Crystals of space group P3m1 that contain nitrogen and their density, lattice parameter a and minimum direct gap

The table below holds 9 crystals of space group P3m1 that contain nitrogen. Its columns give the density, lattice parameter a and minimum direct gap. The values come from calculations with LDA in CP2K 2026.2.

| crystal | density (g/cm³) | a (Å) | minimum direct gap (eV) |
|---|---|---|---|
| Al6As3P2N | 3.310 | 3.7947 | 0.248 |
| YScIn2N4 | 5.741 | 3.6256 | 0.845 |
| Y2GaN3 | 5.221 | 3.5072 | 1.522 |
| YAl2InN4 | 4.952 | 3.3446 | 1.440 |
| Ga3AlN4 | 5.532 | 3.1451 | 2.422 |
| AlInBN3 | 5.246 | 3.0437 | 1.172 |
| ScAlB2N4 | 3.551 | 2.8915 | 1.824 |
| AlGaB2N4 | 4.413 | 2.8391 | 3.964 |
| Al2GaB3N6 | 4.095 | 2.8300 | 3.732 |

The range of the lattice parameter a runs from 2.8300 Å for Al2GaB3N6 to 3.7947 Å for Al6As3P2N. A larger minimum direct gap usually means a smaller lattice parameter a in this table. The link is a tendency, not an exact one. One exception is Y2GaN3 against AlInBN3. Y2GaN3 has the larger minimum direct gap (1.522 eV against 1.172 eV). Yet its lattice parameter a is larger: 3.5072 Å against 3.0437 Å.